Below you'll find surface energy and band gap for 8 films that contain phosphorus. These are calculated values. I used CP2K 2026.2 with PBE+D3(BJ).

```
crystal               crystal structure    film  surface energy (J/m²)  band gap (eV)
AlGa2In3As3P3(10-10)               P31m  18.5 Å                  0.558          0.727
GaIn2Sb2P(010)                     Imm2  13.3 Å                  0.570          0.000
In5SbAs2P2(100)                    Imm2   6.6 Å                  0.689          0.544
InP(110)                    zinc blende  12.6 Å                  0.812          1.055
Al2GaAs2P(010)                     Imm2  12.0 Å                  1.008          1.170
CaCd2P2(11-20)                    P-3m1   8.6 Å                  1.031          0.694
Al2AsP(11-20)                       R3m   7.9 Å                  1.046          1.251
Al2GaB3P3N3(10-10)                 P31m   9.6 Å                  1.702          1.653
```

There is a rough trend. A higher surface energy mostly comes with a larger band gap. Compare In5SbAs2P2(100) with AlGa2In3As3P3(10-10). In5SbAs2P2(100) has a higher surface energy (0.689 J/m² against 0.558 J/m²). Its band gap, though, is smaller: 0.544 eV against 0.727 eV. Of these crystals, 4 contain indium. Their mean surface energy is 0.657 J/m², against 1.197 J/m² for the rest.